Calculated mean nearest-neighbour distance and formation energy for crystals of two elements

Let's look at 12 crystals of two elements. We use GPAW with revPBE to calculate their mean nearest-neighbour distance and formation energy, and the table sums them up.

| crystal | structure | mean nearest-neighbour distance (Å) | formation energy (eV/atom) |
|---|---|---|---|
| AgPt3 | Cu3Au type | 2.8397 | 0.03 |
| Mg2Pt | antifluorite | 2.7393 | -0.61 |
| NbCu | CsCl type | 2.7223 | 0.19 |
| Al2Pt | CdI2 type | 2.6379 | -0.53 |
| ZrAs | zinc blende | 2.6342 | -0.47 |
| VFe | CsCl type | 2.5196 | -0.12 |
| AlNi | Amm2 | 2.4872 | -0.45 |
| HfO2 | rutile | 2.1154 | -3.28 |
| In2O3 | C2/m | 2.1121 | -1.34 |
| MgO | zinc blende | 2.0138 | -2.45 |
| TiO2 | P6_222 | 1.8313 | -2.90 |
| Si3N4 | Fd-3m | 1.8295 | -0.70 |

If we scan the mean nearest-neighbour distance column, AgPt3 comes out on top and Si3N4 ends up at the bottom. If we compare any two crystals, the one with the higher formation energy most often has the larger mean nearest-neighbour distance as well. VFe breaks this: its formation energy is -0.12 eV/atom against -0.61 eV/atom for Mg2Pt, so it has the higher formation energy, yet its mean nearest-neighbour distance of 2.5196 Å is smaller than the 2.7393 Å of Mg2Pt. Now look at Si3N4 and HfO2, which give another exception. The formation energy of Si3N4 is higher (-0.70 eV/atom versus -3.28 eV/atom), but its mean nearest-neighbour distance comes out smaller than that of HfO2 (1.8295 Å versus 2.1154 Å).